Band gap and electron affinity across a set of films that contain aluminium

The table below gives the band gap and electron affinity of 11 films that contain aluminium, calculated with PBE in ABINIT 10.8.3.

| crystal | crystal structure | film | band gap (eV) | electron affinity (eV) |
|---|---|---|---|---|
| AlN(10-10) | wurtzite | 16.3 Å | 2.71 | 2.9 |
| AlGaB2N4(11-20) | P3m1 | 5.8 Å | 2.06 | 3.0 |
| LiAlO2(001) | P4_12_12 | 9.4 Å | 3.80 | 2.5 |
| AlGaPN(11-20) | R3m | 3.5 Å | 2.40 | 3.4 |
| AlGa2B2P5(11-20) | R3m | 3.6 Å | 1.38 | 4.1 |
| Al5Sb2As3(110) | – | 10 Å, Sb at the surface | 0.29 | 4.4 |
| AlB2P3(110) | Cmc2_1 | 5.2 Å | 0.92 | 4.5 |
| Al2S3(10-11) | R-3c | 7.5 Å | 2.68 | 4.2 |
| Al5As2P3(11-20) | R3m | 5.9 Å | 0.37 | 5.1 |
| Al4C3(10-11) | R-3m | 8.7 Å | 1.43 | 2.8 |
| GaAlP2(11-20) | P3m1 | 5.8 Å | 1.17 | 4.6 |

If we sort the table by band gap, LiAlO2(001) comes out on top with 3.80 eV and Al5Sb2As3(110) at the bottom with 0.29 eV. Compare electron affinity and band gap and you find that the larger the electron affinity, the smaller the band gap, in most but not all cases. The tendency does not hold everywhere. Take Al2S3(10-11) and Al4C3(10-11): Al2S3(10-11) has the larger electron affinity, 4.2 eV against 2.8 eV, but its band gap of 2.68 eV is larger than the 1.43 eV of Al4C3(10-11).